Table of density of states near the Fermi level, distance to the site's neighbours and change in volume per atom for tantalum-doped crystals

Here are 10 tantalum-doped crystals with their density of states near the Fermi level, distance to the site's neighbours and change in volume per atom. The values come from r2SCAN+SOC calculations run in the unnamed code.

```
crystal   crystal structure                      defect  DOS within 0.4 eV of the Fermi level (states/eV per atom)  mean distance to neighbours (Å)  change in volume (%)
VB2                  P6/mmm  Ta-doped, cell of 24 atoms                                                      0.378                            2.342                  2.60
AlRu              CsCl type  Ta-doped, cell of 32 atoms                                                      0.573                            2.748                  1.61
Al5Mo                  R-3c  Ta-doped, cell of 48 atoms                                                      0.226                            2.795                  0.55
TiCr2           cubic Laves  Ta-doped, cell of 24 atoms                                                      0.566                            2.870                  0.36
NbIr                 P4/mmm  Ta-doped, cell of 32 atoms                                                      0.808                            2.826                  0.02
Zr2NbC2N              P-3m1  Ta-doped, cell of 24 atoms                                                      0.252                            2.260                 -0.18
AuSn              NiAs type  Ta-doped, cell of 32 atoms                                                      0.394                            2.740                 -0.86
Sc                      fcc  Ta-doped, cell of 27 atoms                                                      1.639                            3.156                 -1.80
BaSi2             CdI2 type  Ta-doped, cell of 27 atoms                                                      0.398                            2.769                 -2.14
LuH2               fluorite  Ta-doped, cell of 24 atoms                                                      0.189                            1.978                 -4.60
```

There is a rough trend. A higher density of states near the Fermi level usually comes with a larger distance to the site's neighbours. This does not hold for Ta-doped AuSn and Ta-doped Al5Mo, though: the density of states near the Fermi level of Ta-doped AuSn is higher (0.394 states/eV per atom compared with 0.226 states/eV per atom), yet its distance to the site's neighbours is smaller than that of Ta-doped Al5Mo (2.740 Å compared with 2.795 Å).